Crystals of space group I4mm: density and formation energy

For each of 16 crystals of space group I4mm, the table gives density and formation energy. The values come from calculations with PET-OMat-S, carried out in UPET 0.3.1.

```
crystal         density (g/cm³)  formation energy (eV/atom)
Ta3NbGe4Bi2Sb2           10.916                       −0.09
Fe2Co2Ni3Pt              10.640                       −0.05
Fe2Co2NiRu                9.255                        0.06
AlCoAg                    7.671                       −0.09
YNbPd                     7.638                       −0.20
MnAl4FeMo6                7.489                       −0.14
LaNi2SiSn                 7.182                       −0.63
MgPb2Te2Se                6.932                       −0.57
Zr4Ti4Cu3Ag               6.577                       −0.05
YAlInN3                   6.084                       −0.72
BaZn3Ga                   5.882                       −0.26
GaIn2SbP2                 5.852                        0.13
Ge4SnTe3Se2               5.737                       −0.14
TaVSe5                    3.910                       −0.21
TaSbSe5                   3.522                        0.02
TaNbS5                    2.959                       −0.47
```

No clear relation between formation energy and density is seen in this table. TaNbS5 has the lowest density in the table, at 2.959 g/cm³. The highest density, 10.916 g/cm³, is found for Ta3NbGe4Bi2Sb2. Splitting the table into the 3 crystals that contain cobalt and the rest gives a mean density of 9.189 g/cm³ for the first group and 6.206 g/cm³ for the second.